Crystals that contain caesium: density, mean nearest-neighbour distance and minimum direct gap

The table lists density, mean nearest-neighbour distance and minimum direct gap for 12 crystals that contain caesium, calculated with LDA in CP2K 2026.2. Mean atomic mass is fixed by the formula and is not a calculated quantity.

| crystal | structure | mean atomic mass (u) | density (g/cm³) | mean nearest-neighbour distance (Å) | minimum direct gap (eV) |
|---|---|---|---|---|---|
| Cs2HgF4 | I4/mmm | 77.49 | 6.15 | 2.41 | 3.38 |
| CsBiF4 | R-3m | 69.65 | 6.13 | 2.40 | 4.41 |
| Cs2TiAg2Te4 | P4_2/mcm | 115.54 | 5.76 | 2.91 | 1.07 |
| CsAgO | I4/mmm | 85.59 | 5.64 | 2.32 | 1.42 |
| Cs2TiAg2Se4 | P4_2/mcm | 93.92 | 5.53 | 2.71 | 1.58 |
| CsPbI3 | cubic perovskite | 144.16 | 5.20 | 3.32 | 0.91 |
| CsYCdN2 | P-4m2 | 72.45 | 5.17 | 2.47 | 1.34 |
| CsRbTeI6 | F-43m | 123.04 | 4.96 | 3.18 | 1.23 |
| Cs2Te | P6_3/mmc | 131.14 | 4.92 | 3.71 | 1.83 |
| Cs3VO4 | I-42m | 64.21 | 4.47 | 2.14 | 3.35 |
| CsCaF3 | cubic perovskite | 46.00 | 4.39 | 2.40 | 7.25 |
| Cs2In2Br3Cl3 | Fmm2 | 84.15 | 4.27 | 2.85 | 1.27 |

Minimum direct gap: maximum 7.25 eV (CsCaF3), minimum 0.91 eV (CsPbI3). The table shows a tendency toward a lower mean atomic mass in crystals with a larger minimum direct gap. Compare Cs2Te and Cs2In2Br3Cl3: minimum direct gap 1.83 eV against 1.27 eV, mean atomic mass 131.14 u against 84.15 u. Here the larger minimum direct gap comes with a mean atomic mass that is higher.